## Overview of band gaps in crystals that contain tin

The table lists the band gaps of 12 crystals that contain tin, calculated with PBEsol in CP2K 2026.2. Geometries come from a prior relaxation with PBE. The column for mean atomic mass is derived from the formula of each crystal and involves no calculation.

| crystal | band gap (eV) | mean atomic mass (u) |
|---|---|---|
| Mg4Si2GeSnN8 (P1) | 2.648 | 28.55 |
| Si4SnC5 (R3m) | 0.764 | 29.11 |
| Hf2SiSnO8 (I-4m2) | 3.299 | 52.65 |
| ZnSnN2 (F-43m) | 0.000 | 53.03 |
| WSnO5 (Pm) | 0.355 | 54.65 |
| WSnO5 (Pmn2_1) | 0.782 | 54.65 |
| SnGeSiC (Pmm2) | 0.000 | 57.86 |
| ZnCdSn2O4 (P4mm) | 0.698 | 59.90 |
| SnSe (rock salt) | 0.000 | 98.84 |
| GeSnTe2 (R-3m) | 0.146 | 111.63 |
| BaZrIn3Sn3 (P4mm) | 0.000 | 116.14 |
| Pd5SnBi (R3m) | 0.000 | 122.83 |

The mean atomic mass is almost equal for Mg4Si2GeSnN8 and Si4SnC5, at 28.55 u and 29.11 u. Their band gap differs clearly, with 2.648 eV against 0.764 eV. As a rule, the band gap falls as the mean atomic mass rises, although individual crystals deviate. ZnCdSn2O4 is an exception to this: its mean atomic mass is higher than that of ZnSnN2 (59.90 u against 53.03 u), yet its band gap is larger (0.698 eV against 0.000 eV). Of the crystals listed, 4 contain silicon. Their mean band gap is 1.678 eV, while the others average 0.248 eV. Not every crystal here is known to be makeable. Some exist only on paper, and calculations of this kind do not settle the question.